We used Quantum ESPRESSO 7.5 with rVV10 to calculate the volume per atom and density of 9 crystals that contain bismuth. The table shows the values. The mean atomic mass follows directly from the formula and was not calculated.

| crystal | structure | mean atomic mass (u) | volume per atom (Å³) | density (g/cm³) |
|---|---|---|---|---|
| LaBi | rock salt | 173.94 | 37.4 | 7.729 |
| Bi2Te3 | R3m | 160.15 | 36.5 | 7.286 |
| Bi2Se3 | R3m | 130.97 | 30.2 | 7.196 |
| GeBi2Te4 | R-3m | 143.00 | 33.8 | 7.020 |
| GeBi3SbSe7 | P3m1 | 114.51 | 28.5 | 6.674 |
| GeBiSbTe4 | R3m | 130.54 | 33.4 | 6.494 |
| In2Bi2Te3S3 | Pm | 112.66 | 29.8 | 6.270 |
| InBiS3 | R3m | 84.00 | 24.9 | 5.607 |
| LiBiBr4 | R-3m | 89.26 | 28.6 | 5.184 |

The largest volume per atom in the table is that of LaBi, 37.4 Å³. The smallest is that of InBiS3, 24.9 Å³. There is a tendency for the mean atomic mass to increase with the volume per atom. GeBiSbTe4 and Bi2Se3 go against this tendency. The volume per atom of GeBiSbTe4 is larger (33.4 Å³ against 30.2 Å³), yet its mean atomic mass is lower (130.54 u against 130.97 u).